Formation energy, band gap and density of crystals that contain tin

The table lists the formation energy, band gap and density of 10 crystals that contain tin. All values were calculated with r2SCAN+D3(BJ) in the unnamed code. Some of these crystals exist only as calculations. Whether all of them can be made is not shown here.

```
crystal      structure  formation energy (eV/atom)  band gap (eV)  density (g/cm³)
Li6Si2SnF18         P3                     -3.2639           7.13              3.4
Li6SiSn2F18         P3                     -3.1205           6.65              3.8
Li2SnF6           P321                     -2.9860           6.47              4.1
ZrSnO4          I4_1/a                     -2.7761           4.01              6.7
Hf2Sn2SeS7        P3m1                     -1.2192           1.05              5.4
Zr2Sn2SeS7        P3m1                     -1.2164           1.02              4.3
Ti2Sn2SeS7        P3m1                     -1.0304           0.26              4.1
ZrSn3Se8          P2/m                     -0.6950           0.38              5.7
ZrSnTe4           P2/m                     -0.5635           0.00              6.2
Sn4TeS7           P3m1                     -0.5190           1.06              4.7
```

Of all entries, Sn4TeS7 has the highest formation energy: -0.5190 eV/atom. At the other end is Li6Si2SnF18, with -3.2639 eV/atom. The band gap and the formation energy tend to move in opposite directions. A larger band gap usually comes with a lower formation energy. Compare Sn4TeS7 and Ti2Sn2SeS7. The band gap of Sn4TeS7 is larger: 1.06 eV against 0.26 eV. But its formation energy is higher: -0.5190 eV/atom against -1.0304 eV/atom. Split the table. The 3 crystals that contain fluorine average -3.1235 eV/atom in formation energy. The others average -1.1457 eV/atom. Series: Ti2Sn2SeS7 -1.0304 eV/atom, Zr2Sn2SeS7 -1.2164 eV/atom, Hf2Sn2SeS7 -1.2192 eV/atom. One element is replaced by the next one down its group. Each time the formation energy drops.